Here we have 13 crystals of space group P-4m2 that contain tellurium. For each one the table gives the lattice parameter a and effective electron mass. These are calculated values, from r2SCAN runs in VASP.

| crystal | a (Å) | electron mass (mₑ) |
|---|---|---|
| In3AgP2Te2 | 4.323 | 0.047 |
| NaIn3Sb2Te2 | 4.609 | 0.068 |
| Cd2TeS | 4.415 | 0.109 |
| Zn4Te3Se | 4.247 | 0.118 |
| NaIn3P2Te2 | 4.312 | 0.121 |
| MgZn2CdTe4 | 4.447 | 0.131 |
| MgCdTe2 | 4.611 | 0.154 |
| Mg4Te3Se | 4.486 | 0.239 |
| ZnPbTe2 | 4.529 | 0.240 |
| MgZn2PbTe4 | 4.479 | 0.255 |
| Cs2K3NaTeO2 | 5.686 | 0.420 |
| Cs2K3CuTeO2 | 5.766 | 0.562 |
| Y3AgAs2Te2 | 5.171 | 1.063 |

Now compare effective electron mass and lattice parameter a. Crystals with a larger effective electron mass mostly have a larger lattice parameter a as well. This is a tendency, not a strict rule. Here is a case that breaks the rule. MgZn2CdTe4 has an effective electron mass of 0.131 mₑ, NaIn3Sb2Te2 one of 0.068 mₑ. So the effective electron mass is larger for MgZn2CdTe4. Its lattice parameter a is 4.447 Å, though, and that is smaller than 4.609 Å for NaIn3Sb2Te2.

These results say nothing about whether each crystal can be made. A few of them are known only on paper.